Change in volume per atom and maximum gap near the Fermi level of point defects in crystals that contain phosphorus

Calculated values of change in volume per atom and maximum gap near the Fermi level are given for 9 point defects in crystals that contain phosphorus. The calculations used r2SCAN+D3(BJ)-ATM in the unnamed plane-wave code.

| crystal | crystal structure | defect | change in volume (%) | max. gap near the Fermi level (eV) |
|---|---|---|---|---|
| ZnSnP2 | I-42d | 25% Te | 4.5 | 0.209 |
| GaInAsP | Cm | 11.1% Si | 0.3 | 0.911 |
| Ba2MgP2 | Ibam | O-doped, cell of 30 atoms | -2.8 | 0.963 |
| Be3P2 | Ia-3 | Al-doped, cell of 40 atoms | 1.7 | 1.115 |
| Ba3BPO3 | P6_3/mmc | Si-doped, cell of 48 atoms | 0.4 | 1.325 |
| CuPN2 | I-42d | Sb-doped, cell of 40 atoms | 3.5 | 1.392 |
| Al5Ga3AsP7 | R3m | Sn-doped, cell of 48 atoms | 1.1 | 1.550 |
| Al2GaAs2P | Cm | 16.7% Te | 1.8 | 1.729 |
| AlGaInP3 | C222_1 | Cd-doped, cell of 24 atoms | 1.7 | 1.755 |

Values of change in volume per atom range from -2.8 % for O-doped Ba2MgP2 to 4.5 % for ZnSnP2 with 25% Te. The change in volume per atom does not follow the maximum gap near the Fermi level in any clear way here.